**Computed densities of states near the Fermi level of crystals that contain nitrogen**

Calculations with PBE in GPAW 26.7.0 gave densities of states near the Fermi level for 14 crystals that contain nitrogen. The table collects the results. Before these calculations, all structures were relaxed with PBEsol. The column of mean atomic mass needs no calculation. The formula fixes it.

```
crystal,structure,mean atomic mass (u),DOS within 0.2 eV of the Fermi level (states/eV per atom)
HfNbN2,P4/mmm,74.9,0.44
TiTaN2,P4/mmm,64.2,0.45
Ga4N,Pm-3m,58.6,0.48
AlGaSbN,Pmm2,58.1,0.32
Ga2PN,R3m,46.1,0.07
B2SbN,R3m,39.3,0.20
ZrMoN2,R-3m,53.8,0.53
HfV3N4,Pm-3m,48.4,0.82
NbN,P-62m,53.5,0.14
GaB3Sb2N2,P3m1,46.7,0.16
PdCu3N,Pm-3m,62.2,0.09
ZrVN2,P4/mmm,42.5,0.71
CdGeN2,R3m,53.3,0.11
HfTiNbN3,Imm2,60.2,0.37
```

Sorting the table by the density of states near the Fermi level does not bring the mean atomic masses into any clear order. At 0.82 states/eV per atom, HfV3N4 has the highest density of states near the Fermi level in the table. At the other end stands Ga2PN, with 0.07 states/eV per atom.